The table below lists minimum optical phonon frequency and volume per atom for 12 crystals that contain zinc, calculated with bond-order in LAMMPS.

```
crystal   structure  min. optical phonon at Γ (cm⁻¹)  volume per atom (Å³)
ZnCdTe2       P-4m2                             89.5                  30.6
ZnCd3Te4      P-43m                             71.6                  32.3
ZnCdTe2        P3m1                             62.2                  30.7
ZnCdTe2         R3m                             62.1                  30.7
Zn2CdTe3     C222_1                             62.0                  29.5
ZnCd2Te3       Imm2                             61.2                  31.7
ZnCd2Te3      I-4m2                             59.9                  31.7
ZnTe       wurtzite                             58.8                  27.4
ZnCd2Te3     Cmc2_1                             46.2                  31.7
ZnCd4Te5       Imm2                             41.3                  32.6
Zn4CdTe5        R3m                             32.4                  28.6
ZnCd4Te5        R3m                             27.8                  32.7
```

The volume per atom does not follow the minimum optical phonon frequency in any evident way here. The highest minimum optical phonon frequency in the table is that of ZnCdTe2 (P-4m2), at 89.5 cm⁻¹, and the lowest is that of ZnCd4Te5 (R3m), at 27.8 cm⁻¹.